The table lists the volume per atom, elastic constant C13 and minimum optical phonon frequency of 10 crystals of space group R3m, which I calculated with MACE-MPA-0 in MACE.

```
crystal     volume per atom (Å³)  C13 (GPa)  min. optical phonon at Γ (cm⁻¹)
Mg4TeSe3                    28.8         31                               35
Li4ZnAg2Sn                  16.9         15                               54
RbKNb2O6                    14.1         36                              133
MgCo4O5                     12.3         96                               62
ScTaPd2Sn2                  20.8         92                               68
Ga2In2Sb3P                  30.7         25                               32
CrAgSeS                     20.2         58                               40
Sc2Hf3C4O                   12.5        110                               68
Cs4ZnAsP                    44.9          6                               23
Al6GaBiAs6                  24.5         44                               30
```

Broadly, the elastic constant C13 falls as the volume per atom rises across the table, though not in every case. Compared with RbKNb2O6, ScTaPd2Sn2 has a larger volume per atom (20.8 Å³ against 14.1 Å³) and still an elastic constant C13 that is higher (92 GPa against 36 GPa).